Films with (110) faces: ionisation energy and band gap

The table lists the ionisation energy and band gap of 6 films with (110) faces, calculated with PBEsol in VASP.

| crystal | crystal structure | film | ionisation energy (eV) | band gap (eV) |
|---|---|---|---|---|
| TiO2(110) | – | 8 Å, O at the surface | 7.0 | 2.56 |
| GaN(110) | zinc blende | 9.6 Å | 5.8 | 1.60 |
| HgS(110) | zinc blende | 10.4 Å | 5.5 | 0.50 |
| KInS2(110) | I-42d | 5.1 Å | 5.1 | 2.80 |
| Si(110) | Ia-3 | 7.0 Å, H-capped | 4.6 | 0.99 |
| SnC(110) | zinc blende | 10.7 Å, H-capped | 4.5 | 1.67 |

Of all entries, KInS2(110) has the largest band gap, at 2.80 eV, and HgS(110) the smallest band gap, at 0.50 eV. Knowing the band gap of a crystal in this table tells us little about its ionisation energy.